### Table of formation energy, maximum atomic spin moment and volume per atom for crystals that contain silver

The values in this table are formation energy, maximum atomic spin moment and volume per atom for 10 crystals that contain silver, calculated in VASP 6.6.1 at the PBE+U level. The mean atomic mass is listed for reference. It is fixed by the formula rather than computed.

```
crystal      structure  formation energy (eV/atom)  max. spin moment of an atom (μB)  mean atomic mass (u)  volume per atom (Å³)
CrAg6O5           Cmcm                       -0.59                              2.43                 64.93                  13.8
VMnAg4O6          C2/c                       -1.22                              3.93                 52.78                  13.7
CrAgPtF6          P31c                       -1.89                              2.96                 52.10                  14.0
Cr3CdAg4O8        R-3m                       -1.32                              2.99                 51.74                  12.2
La2V3Ag2O10     I4/mmm                       -2.52                              1.02                 47.43                  12.5
Co2AgAsO4       Pmn2_1                       -1.17                              2.63                 45.58                  14.4
Sr2V3Ag2O10       Fmm2                       -2.26                              0.98                 41.40                  13.1
Rb2Fe3AgF12       C2/m                       -2.63                              4.42                 37.46                  16.7
MgCrAgF6          P321                       -2.83                              2.91                 33.13                  12.8
Ti2CoAgF11        C2/m                       -3.10                              2.81                 31.43                  13.7
```

The formation energy is highest for CrAg6O5, with -0.59 eV/atom, and lowest for Ti2CoAgF11, with -3.10 eV/atom. Crystals with a higher mean atomic mass tend to have a higher formation energy as well, though this is a tendency rather than a strict rule. CrAgPtF6 goes against this. Its mean atomic mass is higher than that of Co2AgAsO4 (52.10 u against 45.58 u), yet its formation energy is lower (-1.89 eV/atom against -1.17 eV/atom). The 6 crystals that contain oxygen have a mean formation energy of -1.51 eV/atom, while the rest average -2.61 eV/atom. Keep in mind that these results say nothing about whether each crystal can be made. Some of them exist only on paper.